## Calculated electron affinity, band gap and surface energy of films that contain gallium

Listed: electron affinity, band gap and surface energy of 15 films that contain gallium. All values were calculated with PBE in Quantum ESPRESSO 7.5.

| crystal | crystal structure | film | electron affinity (eV) | band gap (eV) | surface energy (J/m²) |
|---|---|---|---|---|---|
| GaCuS2(11-20) | P3m1 | 3.8 Å | 3.6 | 1.843 | 0.2 |
| Ga2PN(11-20) | R3m | 3.6 Å | 3.4 | 2.262 | 0.3 |
| Al2Ga2InSb5(11-20) | R3m | 4.5 Å | 3.8 | 1.155 | 0.4 |
| Ga2SbP(110) | Pmn2_1 | 10.7 Å | 3.9 | 0.892 | 0.4 |
| GaIn3Sb4(010) | Cm | 6.9 Å | 4.3 | 0.271 | 0.4 |
| Ga3Sb2As(11-20) | P3m1 | 6.4 Å | 4.5 | 0.233 | 0.5 |
| Ga5Sb3As2(11-20) | R3m | 6.4 Å | 4.5 | 0.246 | 0.5 |
| Ga2AsP(100) | Pmn2_1 | 7.9 Å | 3.8 | 1.575 | 0.5 |
| Ga5InAs6(010) | Cm | 12.4 Å | 4.1 | 0.768 | 0.5 |
| GaAs(110) | zinc blende | 8.2 Å | 3.9 | 1.081 | 0.6 |
| Al2Ga3As4P(11-20) | R3m | 8.1 Å | 4.0 | 1.152 | 0.6 |
| Al4GaP5(11-20) | R3m | 3.9 Å | 3.8 | 2.198 | 0.7 |
| ScGaN2(11-20) | P3m1 | 8.4 Å | 2.6 | 1.796 | 1.3 |
| Ga2InN3(100) | Cmc2_1 | 10.0 Å | 4.9 | 1.188 | 1.5 |
| GaAlN2(11-20) | R3m | 9.5 Å | 3.7 | 1.947 | 1.9 |

Where the electron affinity is larger, the band gap is mostly smaller. An exception is Ga2InN3(100): its electron affinity is larger than that of Ga2SbP(110) (4.9 eV against 3.9 eV), yet its band gap is larger (1.188 eV against 0.892 eV). Split by whether they contain antimony, the crystals give mean band gaps of 0.559 eV (5 crystals) and 1.581 eV (the rest). Of all entries, the band gap is largest for Ga2PN(11-20), at 2.262 eV, and smallest for Ga3Sb2As(11-20), at 0.233 eV.